The following 16 crystals of space group Cm that contain sulfur are listed with their mean nearest-neighbour distances, as calculated in LAMMPS 22 Jul 2025 with Stillinger-Weber. Unlike the other values, the mean atomic mass is not computed. It is derived from the formula.

| crystal | mean nearest-neighbour distance (Å) | mean atomic mass (u) |
|---|---|---|
| Zn5CdS6 | 2.3520 | 52.6 |
| Zn6TeS5 | 2.3727 | 56.7 |
| Zn2SeS | 2.3842 | 60.4 |
| Zn3HgSe2S2 | 2.4198 | 77.3 |
| Zn2CdSe2S | 2.4293 | 72.2 |
| ZnHg3Se2S2 | 2.4755 | 111.2 |
| ZnCd2TeS2 | 2.4965 | 80.3 |
| Zn2CdTe2S | 2.4983 | 88.4 |
| CdHg3S4 | 2.5318 | 105.3 |
| ZnCd5Se5S | 2.5323 | 87.9 |
| Hg3SeS2 | 2.5507 | 124.1 |
| Cd4TeS3 | 2.5597 | 84.2 |
| Hg2SeS | 2.5625 | 128.1 |
| Hg4TeS3 | 2.5681 | 128.3 |
| Cd3HgTe2S2 | 2.6086 | 107.1 |
| Zn4Cd4Te7S | 2.6199 | 102.3 |

Of the crystals listed, Zn4Cd4Te7S has the largest mean nearest-neighbour distance and Zn5CdS6 the smallest. Crystals with a higher mean atomic mass mostly have a larger mean nearest-neighbour distance as well. One exception: ZnHg3Se2S2, with mean atomic mass 111.2 u, has a mean nearest-neighbour distance of 2.4755 Å, while Cd4TeS3, with mean atomic mass 84.2 u, has 2.5597 Å. So ZnHg3Se2S2 has the higher mean atomic mass but its mean nearest-neighbour distance is smaller. Calculations of this kind do not determine which crystals can be made. Some of those listed exist only on paper.